Results: mean nearest-neighbour distance and surface energy for films with (001) faces

I ran PBEsol calculations in GPAW for 10 films with (001) faces and collected their mean nearest-neighbour distance and surface energy in the table below.

| crystal | crystal structure | film | mean nearest-neighbour distance (Å) | surface energy (J/m²) |
|---|---|---|---|---|
| GaInBi2(001) | P-4m2 | 9.6 Å | 2.9722 | 0.3 |
| Sn(001) | I4_1/amd | 6.3 Å | 2.9078 | 0.5 |
| BaSi(001) | Cmcm | 10.2 Å | 2.8729 | 0.6 |
| MgZn2(001) | C2/c | 9.6 Å | 2.7219 | 0.6 |
| HfGe2(001) | Cmcm | 9.4 Å | 2.6391 | 1.4 |
| TaAs2(001) | C2/m | 6.7 Å | 2.5456 | 2.1 |
| TiSi2(001) | Fddd | 10.6 Å | 2.5179 | 2.1 |
| RuSi(001) | P2_13 | 7.0 Å | 2.4189 | 2.4 |
| Fe(001) | bcc | 7.0 Å | 2.4170 | 3.0 |
| OsSe2(001) | Pa-3 | 11.9 Å | 2.4079 | 1.4 |

GaInBi2(001) has the largest mean nearest-neighbour distance in the table, 2.9722 Å, and OsSe2(001) has the smallest mean nearest-neighbour distance, 2.4079 Å. As a rule in this table, a higher surface energy goes together with a smaller mean nearest-neighbour distance. TaAs2(001) and OsSe2(001) go against this. TaAs2(001) has the higher surface energy of the two, 2.1 J/m² compared with 1.4 J/m², but its mean nearest-neighbour distance, 2.5456 Å, is larger than the 2.4079 Å of OsSe2(001).